This table covers 12 crystals of space group Fm-3m. For each crystal it gives elastic constant C44, mean nearest-neighbour distance and elastic constant C11. The values come from EAM calculations run in LAMMPS.

```
crystal  C44 (GPa)  mean nearest-neighbour distance (Å)  C11 (GPa)
FeW3        140.71                                2.684      394.7
Ni7Cu       121.99                                2.497      239.2
FeNi6Pt     118.31                                2.502      242.0
CoNi6Pt     113.93                                2.506      253.9
Ni7Au       100.62                                2.543      221.7
Fe3Pd       100.24                                2.522      230.6
CuPt7        95.41                                2.736      347.1
CoCu3        86.85                                2.512      120.6
Cu7Pd        61.22                                2.588      145.8
FeAg3        59.68                                2.749       99.1
AlAg7        45.30                                2.884      121.0
Mg7Zr        36.56                                3.140       67.4
```

As a rule, the elastic constant C11 is higher in crystals whose elastic constant C44 is higher. Ni7Cu and CuPt7 are an example of an exception. Although the elastic constant C44 of Ni7Cu is higher, at 121.99 GPa against 95.41 GPa, its elastic constant C11 is lower, at 239.2 GPa against 347.1 GPa. The 3 crystals that contain platinum have a mean elastic constant C11 of 281.0 GPa. The other crystals have a mean elastic constant C11 of 182.2 GPa. Of all crystals in the table, FeW3 has the highest elastic constant C11, with 394.7 GPa. Mg7Zr has the lowest, with 67.4 GPa.